Calculated elastic constant C13 and Young's modulus of crystals of space group P3m1

The following 13 crystals of space group P3m1 were calculated with PET-MAD-S 1.6 in UPET, and the table gives their elastic constant C13 and Young's modulus. The mean atomic mass is not a calculated quantity. It follows directly from the chemical formula.

```
crystal,C13 (GPa),mean atomic mass (u),Young's modulus (GPa)
Zr2Ti2NbWN6,209,53,244
Ti3Nb3Al2C4,104,44,322
Y3Sc2InN6,78,46,278
Si5Ge3SnC3,60,43,155
AlInSbN,48,69,81
ZnBeS2,41,35,115
Al2InP3,39,44,101
Mg2Hg4Se3S3,35,99,41
Ga3As2P,30,65,107
Mg3Te2Se,25,68,39
Ga5In3Sb8,22,104,65
Mg2PI,20,52,55
Na3Li3Sb2,2,42,27
```

The elastic constant C13 and the Young's modulus broadly rise together: a higher elastic constant C13 usually comes with a higher Young's modulus. AlInSbN and Ga3As2P do not follow this tendency. AlInSbN has the higher elastic constant C13 (48 GPa against 30 GPa), but its Young's modulus (81 GPa) is lower than that of Ga3As2P (107 GPa). One more exception is given by Mg2Hg4Se3S3 and Ga5In3Sb8. Although the elastic constant C13 of Mg2Hg4Se3S3 is higher (35 GPa compared with 22 GPa), the Young's modulus of Mg2Hg4Se3S3 is lower (41 GPa compared with 65 GPa). Averaged over the 3 crystals that contain nitrogen, the elastic constant C13 is 112 GPa, against 38 GPa for the remaining crystals. At the upper end of the elastic constant C13 range is Zr2Ti2NbWN6 with 209 GPa. At the lower end is Na3Li3Sb2 with 2 GPa.